The 14 crystals that contain platinum below are listed with their net spin moments per atom, computed by LDA in VASP 6.6.1. Before the calculations reported here, each structure was relaxed using PBE. The mean atomic mass is not a calculated result. It follows from the chemical formula.

```
crystal                 mean atomic mass (u)  net moment per atom (μB)
AgPtRu4 (P4/mmm)                       117.9                      0.00
CePtSi2 (Cmcm)                          97.8                      0.05
FeCoNiPt (P4mm)                         92.1                      1.37
Mn3Co3Pt2 (P4mm)                        91.5                      1.90
Fe2CoPt (Amm2)                          91.4                      1.78
FePtB (Fmmm)                            87.2                      0.75
Co4NiPtRu2 (P2/m)                       86.5                      0.76
Co3PtSiGe (Pm)                          78.8                      0.19
Fe6PtGe (P4/mmm)                        75.3                      1.73
V3Zn8Pt (P4/mmm)                        72.6                      0.00
Fe12Pt2SiGe (I4/mmm)                    72.6                      1.70
Fe2PtB3 (Cmcm)                          56.5                      0.18
Al8Co4Ni2PtRh (I4/mmm)                  54.2                      0.10
Fe4NiPtB6 (Amm2)                        45.2                      0.18
```

The net spin moment per atom does not follow the mean atomic mass in any consistent way here. For the 7 members that contain iron, the mean net spin moment per atom is 1.10 μB. For all other members it is 0.43 μB.